For 6 films with (11-20) faces the electron affinity and mean nearest-neighbour distance were computed with LDA, using the unnamed plane-wave code, and the results are listed below.

<table>
<tr><th>crystal</th><th>crystal structure</th><th>film</th><th>electron affinity (eV)</th><th>mean nearest-neighbour distance (Å)</th></tr>
<tr><td>BP(11-20)</td><td>wurtzite</td><td>4.7 Å</td><td>5.83</td><td>1.88</td></tr>
<tr><td>MgSnN2(11-20)</td><td>R3m</td><td>5.1 Å</td><td>5.05</td><td>1.98</td></tr>
<tr><td>MoSiC2(11-20)</td><td>P6_3mc</td><td>6.1 Å</td><td>5.00</td><td>1.85</td></tr>
<tr><td>Ga2SbAs(11-20)</td><td>–</td><td>8 Å, As at the surface</td><td>4.10</td><td>2.46</td></tr>
<tr><td>Be2Cd2HgTe5(11-20)</td><td>R3m</td><td>8.6 Å</td><td>3.95</td><td>2.56</td></tr>
<tr><td>Na2BrCl(11-20)</td><td>R-3m</td><td>11.9 Å</td><td>2.34</td><td>2.72</td></tr>
</table>

If you compare electron affinities and mean nearest-neighbour distances, the crystals with the larger electron affinities mostly have the smaller mean nearest-neighbour distances. BP(11-20) goes against this. Its electron affinity is larger than that of MoSiC2(11-20) (5.83 eV against 5.00 eV), yet its mean nearest-neighbour distance is larger (1.88 Å against 1.85 Å). The electron affinity is largest for BP(11-20), with 5.83 eV, and smallest for Na2BrCl(11-20), with 2.34 eV.